Data for point defects in crystals that contain cadmium: calculated change in volume per atom and distance to the site's neighbours

The table below lists the change in volume per atom and distance to the site's neighbours of 10 point defects in crystals that contain cadmium. All values were calculated with SevenNet-l3i5 in SevenNet.

```
crystal     crystal structure                      defect  change in volume (%)  mean distance to neighbours (Å)
CdS                  wurtzite  Ni-doped, cell of 36 atoms                  -2.2                           2.3017
CaLaCd2               Heusler                      25% Sc                  -2.1                           3.2415
CdSe              zinc blende  Cu-doped, cell of 32 atoms                  -2.0                           2.4413
ZnCd5Te5Se               P3m1  Sb-doped, cell of 36 atoms                   0.0                           2.8107
MgZnCdO3                P-3m1                      25% Ga                   0.6                           2.0875
Ta2Cd2O7                Fd-3m  Tl-doped, cell of 44 atoms                   0.7                           2.3584
MgZn2Cd2S5                R3m   P-doped, cell of 40 atoms                   0.8                           2.4198
CdZnS2                   P3m1  Br-doped, cell of 36 atoms                   1.0                           2.7498
ZnCd3SeS3                  Pm  Ag-doped, cell of 32 atoms                   1.3                           2.6050
ZnCd2S3                  P3m1  Sb-doped, cell of 24 atoms                   3.3                           2.7576
```

Knowing the change in volume per atom of a crystal here tells one little about its distance to the site's neighbours. For the 6 crystals that contain zinc, the mean change in volume per atom comes to 1.2 %. The remaining crystals give a mean of -1.4 %.